## Table of minimum direct gaps for crystals that contain selenium

Calculations with r2SCAN+D4 in VASP gave the minimum direct gaps of 10 crystals that contain selenium shown in the table. Crystal structures were relaxed with PBE before these calculations. Mean atomic mass is derived from the formula, not from the calculations.

<table>
<tr><th>crystal</th><th>minimum direct gap (eV)</th><th>mean atomic mass (u)</th></tr>
<tr><td>CdHg5Se6 (C2)</td><td>1.079</td><td>132.4</td></tr>
<tr><td>Cd3TeSe2 (P3m1)</td><td>0.493</td><td>103.8</td></tr>
<tr><td>CdSe (zinc blende)</td><td>0.954</td><td>95.7</td></tr>
<tr><td>Zn4HgTeSe4 (Imm2)</td><td>0.802</td><td>90.6</td></tr>
<tr><td>Cd2SeS (P3m1)</td><td>1.129</td><td>84.0</td></tr>
<tr><td>Cd5Se2S3 (R-3m)</td><td>0.578</td><td>81.6</td></tr>
<tr><td>KInSe2 (I-42d)</td><td>1.835</td><td>78.0</td></tr>
<tr><td>Zn5Te2SeS2 (I-4m2)</td><td>1.403</td><td>72.5</td></tr>
<tr><td>Mg5Te2SeS2 (I-4m2)</td><td>2.474</td><td>52.0</td></tr>
<tr><td>MgZn4SeS4 (R3m)</td><td>2.264</td><td>49.3</td></tr>
</table>

Minimum direct gap and mean atomic mass tend to move in opposite directions across the table. One exception: minimum direct gap is 1.079 eV for CdHg5Se6 and 0.578 eV for Cd5Se2S3, while mean atomic mass is 132.4 u for CdHg5Se6 and 81.6 u for Cd5Se2S3, so the mean atomic mass of CdHg5Se6 is higher despite its larger minimum direct gap. The largest value of minimum direct gap belongs to Mg5Te2SeS2 (2.474 eV), the smallest to Cd3TeSe2 (0.493 eV).